### Table of degree of spin polarisation near the Fermi level, volume per atom and density for crystals of two elements

Each row holds one of 8 crystals of two elements. The columns give degree of spin polarisation near the Fermi level, volume per atom and density. The values come from calculations with PBE+D2 in Quantum ESPRESSO.

```
crystal	degree of spin polarisation (%)	volume per atom (Å³)	density (g/cm³)
MnS (rock salt)	14	15.6	4.628
Co2Te3 (R-3)	25	20.6	8.084
FeTe (NiAs type)	36	18.3	8.331
FeSe (NiAs type)	39	15.3	7.324
FeS (rock salt)	67	14.0	5.227
FePd (WC type)	71	13.4	10.031
AlFe (CsCl type)	75	11.5	5.969
NiPd (WC type)	84	12.8	10.676
```

The degree of spin polarisation near the Fermi level is highest for NiPd (84 %). It is lowest for MnS (14 %). Crystals with a larger volume per atom mostly have a lower degree of spin polarisation near the Fermi level. The rule has exceptions. The tendency fails for Co2Te3 and MnS. The volume per atom is 20.6 Å³ for Co2Te3 and 15.6 Å³ for MnS. The degree of spin polarisation near the Fermi level is 25 % for Co2Te3 and 14 % for MnS, so that of Co2Te3 is higher.